**Crystals that contain lanthanum, effective hole mass and minimum direct gap**

Calculated effective hole mass and minimum direct gap for 12 crystals that contain lanthanum (mBJ, VASP). The crystal structures used here come from relaxations done with r2SCAN. The column of mean atomic mass was worked out from the formulae, not calculated.

<table>
<tr><th>crystal</th><th>structure</th><th>hole mass (mₑ)</th><th>mean atomic mass (u)</th><th>minimum direct gap (eV)</th></tr>
<tr><td>LaTlS2</td><td>R-3m</td><td>0.5</td><td>101.85</td><td>2.524</td></tr>
<tr><td>LaTaPb2O6</td><td>C2/m</td><td>1.0</td><td>83.03</td><td>3.295</td></tr>
<tr><td>NaLaHf2O6</td><td>I-42m</td><td>1.6</td><td>61.49</td><td>4.237</td></tr>
<tr><td>La2AlBiO6</td><td>P-6m2</td><td>1.1</td><td>60.98</td><td>3.494</td></tr>
<tr><td>La2H2C</td><td>I-4m2</td><td>0.8</td><td>58.37</td><td>1.523</td></tr>
<tr><td>LaZrNO2</td><td>Pmma</td><td>0.8</td><td>55.23</td><td>1.794</td></tr>
<tr><td>La4LuSc3O12</td><td>P-1</td><td>1.8</td><td>52.87</td><td>4.183</td></tr>
<tr><td>La2YAlO6</td><td>C2/m</td><td>1.4</td><td>48.97</td><td>4.186</td></tr>
<tr><td>LaTiNO2</td><td>Pmma</td><td>0.6</td><td>46.56</td><td>1.552</td></tr>
<tr><td>LaScZnO4</td><td>I4mm</td><td>0.8</td><td>44.75</td><td>1.750</td></tr>
<tr><td>LaMgAlO4</td><td>I4mm</td><td>2.3</td><td>36.31</td><td>4.245</td></tr>
<tr><td>Li2La2Si3O10</td><td>I4/mmm</td><td>1.2</td><td>31.53</td><td>4.128</td></tr>
</table>

In crystals whose effective hole mass is larger, the minimum direct gap is mostly larger. The trend fails for La2H2C and LaTlS2. Although the effective hole mass of La2H2C is larger (0.8 mₑ, against 0.5 mₑ), its minimum direct gap is smaller, at 1.523 eV against 2.524 eV. Mean minimum direct gap: 3.975 eV for the 3 crystals that contain aluminium, 2.776 eV for the rest.